### Results for crystals of space group R-3m that contain nitrogen: band gap and lattice parameter a

This memo covers 6 crystals of space group R-3m that contain nitrogen. For each, band gap and lattice parameter a were calculated with AM05, using VASP.

```
crystal	band gap (eV)	a (Å)
ScGaN2	0.745	3.091
Y3GaN4	0.600	3.363
CaCN2	3.682	3.682
Ti4C3N	0.000	3.020
Ti2CN	0.000	3.002
Y3InN4	0.858	3.421
```

Crystals with a larger lattice parameter a mostly have a larger band gap as well. The trend fails for Y3GaN4 and ScGaN2. Of the two, Y3GaN4 has the larger lattice parameter a, at 3.363 Å against 3.091 Å. Yet its band gap of 0.600 eV is smaller than the 0.745 eV of ScGaN2. The lattice parameter a ranges from 3.002 Å for Ti2CN to 3.682 Å for CaCN2.